Crystals that contain germanium: elastic constant C13 and bulk modulus

Below are elastic constant C13 and bulk modulus for 7 crystals that contain germanium. The values come from PBE calculations run in Quantum ESPRESSO.

```
crystal,structure,C13 (GPa),bulk modulus (GPa)
GeSe,R3m,21.2,35.4
GeS,R3m,23.2,36.8
SiGe,wurtzite,23.6,74.1
SiGe,P3m1,26.4,74.4
Ge2PbS3,P-3m1,41.2,58.7
Ge3C,P-4m2,54.9,90.2
HfGeO4,P-42_1m,138.2,199.6
```

HfGeO4 has the highest bulk modulus in the table, 199.6 GPa. GeSe has the lowest, 35.4 GPa. Elastic constant C13 and bulk modulus tend to rise together. A higher elastic constant C13 usually comes with a higher bulk modulus. The tendency does not always hold. For Ge2PbS3, the elastic constant C13 is higher than for SiGe (wurtzite) (41.2 GPa against 23.6 GPa), and still its bulk modulus is lower (58.7 GPa against 74.1 GPa).